Below are distance to the site's neighbours and change in volume per atom of 10 point defects in crystals that contain aluminium. The values come from SevenNet-0 calculations run in SevenNet 0.13.0.

```
crystal	crystal structure	defect	mean distance to neighbours (Å)	change in volume (%)
Al3Ni	Cmmm	25% Pd	2.7743	3.09
Sc3Al2N5	R-3m	Zn-doped, cell of 40 atoms	2.2082	1.11
AlCuTe2	P3m1	12.5% Cl	2.8263	0.29
LaAlO3	R-3c	Sc-doped, cell of 40 atoms	2.0551	2.77
GaAlN2	P3m1	12.5% C	1.9939	0.91
AlMoB	Cmcm	5.56% W	2.3626	0.02
YScAl4N6	Cm	8.33% C	1.9595	0.87
NbAl10Mo	P312	Ga-doped, cell of 36 atoms	2.8258	0.07
Al4C3	R-3m	Zn-doped, cell of 28 atoms	2.1202	1.02
AlAs	wurtzite	Sn-doped, cell of 36 atoms	2.6112	1.22
```

The table gives no clear connection between distance to the site's neighbours and change in volume per atom. Change in volume per atom ranges from 0.02 % for AlMoB with 5.56% W to 3.09 % for Al3Ni with 25% Pd.